### Comparing change in volume per atom and distance to the site's neighbours in point defects in crystals that contain silicon

What the table holds is the change in volume per atom and distance to the site's neighbours of 9 point defects in crystals that contain silicon, and every value comes from a PBE calculation run in GPAW.

```
crystal    crystal structure                                                              defect  change in volume (%)  mean distance to neighbours (Å)
SiC7                   P-42m  H-doped, +0.8% biaxial strain in the (001) plane, cell of 32 atoms                 −1.05                             1.76
Si2GeN4                   Pm                                           O-doped, cell of 28 atoms                  1.53                             1.85
SiC                   P6_3mc                   6.25% N, −1.5% biaxial strain in the (0001) plane                 −0.26                             1.92
SiGeSnN4                  Cm                                          Sb-doped, cell of 28 atoms                  0.93                             2.11
Si3N4                   P31c                                          Ge-doped, cell of 28 atoms                  6.21                             2.19
Si6GeC                  P3m1                                          As-doped, cell of 32 atoms                  0.14                             2.40
Si3Ge5Sn2                R3m                                          Al-doped, cell of 30 atoms                 −1.80                             2.47
Si5Ge3Sn2                R3m                                           P-doped, cell of 30 atoms                 −0.15                             2.52
Si3Ge                     C2                                                              25% Sb                  2.67                             2.64
```

Of all the crystals here, Ge-doped Si3N4 gives the largest change in volume per atom, 6.21 %, and Al-doped Si3Ge5Sn2 the smallest change in volume per atom, −1.80 %. Here the change in volume per atom doesn't say much about the distance to the site's neighbours, and the two don't line up in any clear way. Split the table into the 3 crystals that contain nitrogen and the others, and the mean change in volume per atom is 2.89 % for the first group and −0.08 % for the second.